**Crystals that contain cobalt, with mean nearest-neighbour distance and density of states near the Fermi level**

This table holds calculated mean nearest-neighbour distance and density of states near the Fermi level for 14 crystals that contain cobalt. The method is AM05, and the program is Quantum ESPRESSO.

```
crystal,mean nearest-neighbour distance (Å),DOS within 0.2 eV of the Fermi level (states/eV per atom)
TiGaFeCo (F-43m),2.48,0.188
TiInFeCo (F-43m),2.58,0.307
Li2HfCoP2 (P-4m2),2.51,0.393
AlCo (CsCl type),2.44,0.407
CoRuSi2 (P4/mmm),2.43,0.450
Li2MnCoP2 (P-4m2),2.33,0.521
Al2CoAg (Heusler),2.60,0.570
FeCo (CsCl type),2.42,0.689
Fe2CoPd (P4/mmm),2.56,0.968
FeCoNi2 (P-3m1),2.45,1.024
FeCo3 (Cu3Au type),2.46,1.026
CoW3 (Fm-3m),2.66,1.118
TiCo (CsCl type),2.54,1.295
CoPt (CsCl type),2.57,1.678
```

The density of states near the Fermi level ranges from 0.188 states/eV per atom for TiGaFeCo up to 1.678 states/eV per atom for CoPt. No clear link between the density of states near the Fermi level and the mean nearest-neighbour distance shows up in these rows.